Maximum atomic spin moment, maximum shift of a host atom and maximum gap near the Fermi level of point defects in crystals that contain phosphorus

We run PBEsol calculations in Quantum ESPRESSO on 6 point defects in crystals that contain phosphorus and collect their maximum atomic spin moment, maximum shift of a host atom and maximum gap near the Fermi level in the table below.

```
crystal,crystal structure,defect,max. spin moment of an atom (μB),max. shift of a host atom (Å),max. gap near the Fermi level (eV)
AlP,zinc blende,"Al-on-P antisite, cell of 32 atoms",0.3,0.169,0.4
AlGaAsP,Pmm2,"As interstitial, cell of 33 atoms",0.1,1.334,0.4
Al2AsP,R3m,"Al-on-As antisite, +1.2% biaxial strain in the (0001) plane, cell of 28 atoms",0.2,0.124,0.5
Al3As2P,I-4m2,"P vacancy, cell of 29 atoms",0.0,0.227,1.0
YPO4,I4_1/amd,"P vacancy, cell of 35 atoms",1.2,0.350,3.3
BPO4,I-4,"B-on-P antisite, cell of 30 atoms",0.3,0.210,6.3
```

We find no clear link between maximum shift of a host atom and maximum atomic spin moment across this table. If we scan the maximum shift of a host atom column, the As interstitial in AlGaAsP comes out on top and the Al-on-As antisite in Al2AsP ends up at the bottom.